The table lists maximum atomic spin moment and gap between filled and empty levels for 10 point defects in crystals that contain nitrogen, calculated with mBJ in VASP 6.6.1. The calculations start from structures that had previously been relaxed with PBEsol.

```
crystal     crystal structure                                     defect  max. spin moment of an atom (μB)  gap between filled and empty levels (eV)
AlB5N6                     R3  N vacancy (site 1 of 4), cell of 47 atoms                              0.41                                       1.5
BeSiN2                  I-42d                  C-doped, cell of 32 atoms                              0.37                                       1.6
YScInN3                  Imm2                 Ba-doped, cell of 30 atoms                              0.21                                       0.0
Si2Ge3SnN8                R3m                 Al-doped, cell of 28 atoms                              0.10                                       0.0
AlN                  wurtzite                 Sn-doped, cell of 48 atoms                              0.17                                       0.3
Si2GeN4                 I-42d                 Sb-doped, cell of 28 atoms                              0.20                                       0.1
Ge3N4                  P6_3/m                 Bi-doped, cell of 28 atoms                              0.22                                       0.3
Sc3Al2N5                 C2/m    far pair of C dopants, cell of 30 atoms                              0.39                                       0.2
ScIn3N4                 Pm-3m                 Hg-doped, cell of 32 atoms                              0.13                                       0.0
Si3Ge2SnN8                 C2                 In-doped, cell of 28 atoms                              0.50                                       0.4
```

As a rule, though not without exceptions, the gap between filled and empty levels is larger for crystals whose maximum atomic spin moment is larger. The comparison of Ba-doped YScInN3 with Sn-doped AlN runs against the tendency: the maximum atomic spin moment of Ba-doped YScInN3 is larger (0.21 μB against 0.17 μB), whereas its gap between filled and empty levels is smaller (0.0 eV against 0.3 eV).